Calculated band gap, density and volume per atom, crystals that contain germanium

For 7 crystals that contain germanium I ran TM calculations in VASP. The table gives the resulting band gap, density and volume per atom. Unlike the other columns, the mean atomic mass needs no calculation. The formula gives it.

```
crystal                    mean atomic mass (u)  band gap (eV)  density (g/cm³)  volume per atom (Å³)
GeO2 (P3_121)                             34.88           3.51             4.41                  13.1
In2Ge2O7 (C2/m)                           44.26           2.12             5.62                  13.1
ZrGeO3 (cubic perovskite)                 42.37           1.36             5.07                  13.9
SiGe (zinc blende)                        50.36           0.51             3.98                  21.0
W6Si2Ge (P-62m)                          136.87           0.00            15.37                  14.8
TaSiGe (F222)                             93.89           0.00            10.35                  15.1
Si4Ge3C (P-43m)                           42.78           0.00             4.00                  17.7
```

Mean band gap: 2.33 eV for the 3 crystals that contain oxygen, 0.13 eV for the rest. A larger band gap tends to go with a smaller volume per atom, though not in every case. Compare SiGe and W6Si2Ge. The band gap of SiGe is larger (0.51 eV against 0.00 eV), but its volume per atom, 21.0 Å³, is larger than that of W6Si2Ge, 14.8 Å³.